### Exercise: mean nearest-neighbour distance, density of states near the Fermi level and density for crystals that contain silicon

The table holds calculated mean nearest-neighbour distance, density of states near the Fermi level and density for 11 crystals that contain silicon. The method was PBE, and the program was SIESTA. The mean atomic mass needs no calculation of the crystal. The formula is enough.

| crystal | structure | mean nearest-neighbour distance (Å) | DOS within 0.2 eV of the Fermi level (states/eV per atom) | mean atomic mass (u) | density (g/cm³) |
|---|---|---|---|---|---|
| CoPtSi | half-Heusler | 2.3900 | 0.556 | 94 | 11.143 |
| ZrNiPt2Si4 | Pm | 2.4512 | 0.550 | 82 | 8.602 |
| Co2NiSi3 | P-3m1 | 2.4071 | 0.491 | 43 | 6.565 |
| ZrSi | Cmmm | 2.7457 | 0.490 | 60 | 5.408 |
| Ti3TaSi3Ge | Pm | 2.5209 | 0.489 | 60 | 6.472 |
| ZrRuSi | P-62m | 2.5926 | 0.465 | 73 | 7.563 |
| CoNiRuSi6 | Imm2 | 2.3485 | 0.393 | 43 | 5.138 |
| TaSi2 | P6_422 | 2.5872 | 0.365 | 79 | 8.917 |
| ScIrSi3 | I4mm | 2.4662 | 0.318 | 64 | 6.450 |
| ZrTiSi2 | Pmc2_1 | 2.5525 | 0.308 | 49 | 4.908 |
| Si4Ge3C3 | Imm2 | 2.0909 | 0.195 | 37 | 3.894 |

Of all the crystals, CoPtSi has the highest density of states near the Fermi level. It is 0.556 states/eV per atom. At the other end stands Si4Ge3C3, with 0.195 states/eV per atom. There is a trend. A higher density of states near the Fermi level tends to go with a higher density. ZrSi has a higher density of states near the Fermi level than TaSi2 (0.490 states/eV per atom against 0.365 states/eV per atom). Yet its density is lower: 5.408 g/cm³ against 8.917 g/cm³. Another exception is CoNiRuSi6 compared with ScIrSi3. Its density of states near the Fermi level is higher: 0.393 states/eV per atom, while ScIrSi3 has 0.318 states/eV per atom. Still, its density of 5.138 g/cm³ is lower than the 6.450 g/cm³ of ScIrSi3.